A comparison of minimum direct gap and mean nearest-neighbour distance among films that contain oxygen

For each of 14 films that contain oxygen, we calculated the minimum direct gap and mean nearest-neighbour distance with r2SCAN, using the unnamed code.

```
crystal           crystal structure    film  minimum direct gap (eV)  mean nearest-neighbour distance (Å)
CdSnO3(11-20)                   R3c   8.3 Å                     1.25                                 2.05
TiO2(001)                      Pnma  13.6 Å                     3.17                                 1.83
In2MoO6(001)               P4_2/mnm   4.8 Å                     1.65                                 1.96
Cs2O(11-20)                    R-3m   4.1 Å                     1.06                                 2.64
ZrO2(101)                  P4_2/nmc   5.9 Å                     4.45                                 2.08
ThSO(100)                    P4/nmm   3.9 Å                     3.94                                 2.47
KSrCO3F(11-20)                P-6m2  10.5 Å                     4.30                                 1.82
La2MgHfO6(11-20)                R-3   5.7 Å                     4.21                                 2.06
HfO2(010)                    P2_1/c  10.4 Å                     2.28                                 2.03
LiTaO3(11-20)                   R3c   7.8 Å                     3.60                                 1.90
Ba3ZnN2O(110)                P4/mmm   8.6 Å                     0.78                                 2.27
MgZnO2(11-20)                  P3m1   6.5 Å                     2.75                                 1.90
ZnCdO2(11-20)                  P3m1  10.1 Å                     0.99                                 1.98
HfGeO4(100)                    Cmmm   6.6 Å                     2.35                                 1.88
```

The mean nearest-neighbour distance and the minimum direct gap appear to vary independently here. The largest minimum direct gap in the table, 4.45 eV, is found for ZrO2(101). At the other end, Ba3ZnN2O(110) has the smallest minimum direct gap, 0.78 eV.